### Calculated volume per atom and density of crystals that contain barium

For 16 crystals that contain barium, the table gives the volume per atom and density as calculated with PBEsol in VASP 6.6.1.

| crystal | structure | volume per atom (Å³) | density (g/cm³) |
|---|---|---|---|
| Ba2MgCrO6 | P4/mmm | 12.6 | 5.880 |
| BaZr3O6 | R32 | 13.6 | 6.183 |
| BaZrNbPbO6 | Pmm2 | 14.0 | 7.429 |
| Ba2InBiO6 | P4/mmm | 15.1 | 7.614 |
| BaCaPb2O6 | P4/mmm | 15.3 | 7.477 |
| BaBiAsO6 | P312 | 15.4 | 6.179 |
| BaNbPt4 | F-43m | 18.5 | 15.133 |
| BaLi2Se2 | I4/mmm | 22.2 | 4.616 |
| BaAl4 | I4/mmm | 23.0 | 3.537 |
| BaNiSe2 | R-3m | 23.5 | 6.255 |
| BaFe2P2I2 | Immm | 25.8 | 5.196 |
| BaSn2P2 | I4/mmm | 27.4 | 5.285 |
| Ba2NaCa4LiN2 | Amm2 | 32.4 | 2.523 |
| Ba3N | P6_3/mcm | 42.4 | 4.171 |
| BaPbPI | Pmm2 | 45.5 | 4.581 |
| Ba3Li | Fm-3m | 48.2 | 3.606 |

The density ranges from 2.523 g/cm³ for Ba2NaCa4LiN2 to 15.133 g/cm³ for BaNbPt4. Crystals with a higher density mostly have a smaller volume per atom. BaNbPt4 and Ba2MgCrO6 run against this tendency. BaNbPt4 has the higher density, 15.133 g/cm³ against 5.880 g/cm³, but its volume per atom, 18.5 Å³, is larger than the 12.6 Å³ of Ba2MgCrO6. Although the volume per atom of BaNbPt4 exceeds that of Ba2MgCrO6, the density of BaNbPt4 is higher. This follows from the mean atomic mass, which is 168.4 u for BaNbPt4 and 44.7 u for Ba2MgCrO6. Since density is mean atomic mass over volume per atom, the heavier atoms account for the difference. BaCaPb2O6 and BaZr3O6 deviate too: the higher density belongs to BaCaPb2O6 (7.477 g/cm³, against 6.183 g/cm³ for BaZr3O6), but so does the larger volume per atom (15.3 Å³, against 13.6 Å³). The higher density of BaCaPb2O6 comes from its heavier atoms (68.8 u on average, against 50.7 u for BaZr3O6). Its volume per atom is larger, but density is mean atomic mass divided by volume per atom, and here the mass ratio is the greater.